Reading a table of crystals of space group I-42d: band gap and volume per atom

We begin with a table of 7 crystals of space group I-42d, giving the band gap and volume per atom of each as calculated with PBEsol in the program VASP.

| crystal | band gap (eV) | volume per atom (Å³) |
|---|---|---|
| CO2 | 7.6 | 7.62 |
| SiO2 | 5.9 | 15.30 |
| SiS2 | 2.9 | 22.34 |
| ZnSiP2 | 1.2 | 18.74 |
| ZnGeP2 | 1.1 | 19.71 |
| CuAgI2 | 1.0 | 29.61 |
| AgInTe2 | 0.1 | 32.99 |

Crystals with a larger band gap tend, on the whole, to have a smaller volume per atom. Compare SiS2 with ZnSiP2. The band gap of SiS2 is larger (2.9 eV against 1.2 eV), while its volume per atom is larger (22.34 Å³ against 18.74 Å³). No crystal in the table exceeds the volume per atom of AgInTe2, which is 32.99 Å³, and none falls below that of CO2, which is 7.62 Å³.